Table of band gaps for crystals of three elements

This table lists the band gaps of 11 crystals of three elements, as calculated with PBEsol+SOC in GPAW. r2SCAN was used beforehand to relax the crystal structures. The mean atomic mass is not a calculated result but follows from the formula.

```
crystal,structure,band gap (eV),mean atomic mass (u)
NbMoC2,Pmm2,0.0,53
ScInS2,R-3m,0.3,56
NbCu3S4,I-42m,0.3,51
SrCa2Te3,P-3m1,1.2,92
AlIn2Sb3,P3m1,0.0,104
Cs2TeBr6,Fm-3m,1.9,97
GaCuO2,P6_3/mmc,0.9,41
LiNbO3,cubic perovskite,1.6,30
InBP2,P-3m1,0.0,47
Sc3InN4,Cmmm,0.7,38
SrAlGe,P-6m2,0.0,62
```

Averaged over the 4 crystals that contain indium, the band gap is 0.2 eV. For the rest it is 0.8 eV. In these data, mean atomic mass and band gap do not appear to be related in any clear way.